Table of formation energy, maximum atomic spin moment and band gap on the k-point mesh for crystals that contain iodine

I have now computed formation energy, maximum atomic spin moment and band gap on the k-point mesh for 8 crystals that contain iodine with PBE+U, running VASP, and the results are collected in the following table. Zero stands for any gap under 0.1 eV.

| crystal | structure | formation energy (eV/atom) | max. spin moment of an atom (μB) | gap on the k-point mesh (eV) |
|---|---|---|---|---|
| Sr2EuI6 | C2/c | -1.922 | 6.75 | 3.56 |
| EuICl | Pnma | -2.389 | 6.74 | 2.93 |
| RbVI2O8 | P-1 | -1.483 | 0.00 | 2.75 |
| FeI3O9 | P6_3 | -0.984 | 4.31 | 2.66 |
| Rb2GdAgI6 | Fm-3m | -1.410 | 6.87 | 2.47 |
| CsEuI3 | P6_3/mmc | -1.851 | 6.74 | 2.40 |
| CoIO4 | Pnma | -0.941 | 2.92 | 1.17 |
| CrTl2I6O18 | R-3 | -1.000 | 2.23 | 0.74 |

As far as I can see, the band gap on the k-point mesh tends to run against the formation energy: where the formation energy is higher, the band gap on the k-point mesh is usually smaller. I note an exception in FeI3O9 compared with CsEuI3: its formation energy is higher (-0.984 eV/atom versus -1.851 eV/atom), while its band gap on the k-point mesh is larger (2.66 eV versus 2.40 eV). I compared FeI3O9 and CrTl2I6O18, whose formation energy is almost the same at -0.984 eV/atom and -1.000 eV/atom. Their band gap on the k-point mesh, however, is clearly different, 2.66 eV for the first and 0.74 eV for the second.